# Table of surface energy and mean nearest-neighbour distance for films that contain sulfur

Listed here are the surface energy and mean nearest-neighbour distance of 10 films that contain sulfur. Each value was computed with PBE+D3(BJ) in SIESTA 5.4.2.

| crystal | crystal structure | film | surface energy (J/m²) | mean nearest-neighbour distance (Å) |
|---|---|---|---|---|
| Ba2SO(11-20) | R-3m | 4.1 Å | 0.626 | 2.58 |
| Cd2SeS(11-20) | P3m1 | 6.4 Å | 0.500 | 2.55 |
| CdS(10-10) | wurtzite | 10.7 Å | 0.532 | 2.50 |
| CdHgS2(11-20) | P3m1 | 4.2 Å | 0.423 | 2.50 |
| MgCdSeS(11-20) | P3m1 | 12.5 Å | 0.598 | 2.49 |
| BaS2(001) | Cmcm | 6.0 Å | 0.480 | 2.47 |
| ZnHgSeS(11-20) | P3m1 | 8.3 Å | 0.432 | 2.42 |
| In2CuPS2(100) | I-4m2 | 6.0 Å | 0.835 | 2.41 |
| CdZnS2(11-20) | R3m | 4.0 Å | 0.532 | 2.35 |
| Li2SO4(100) | P2_1/c | 8.1 Å | 0.486 | 1.63 |

Ba2SO(11-20) has the largest mean nearest-neighbour distance in the table, 2.58 Å. Li2SO4(100) has the smallest mean nearest-neighbour distance, 1.63 Å. No clear link between mean nearest-neighbour distance and surface energy appears in these data.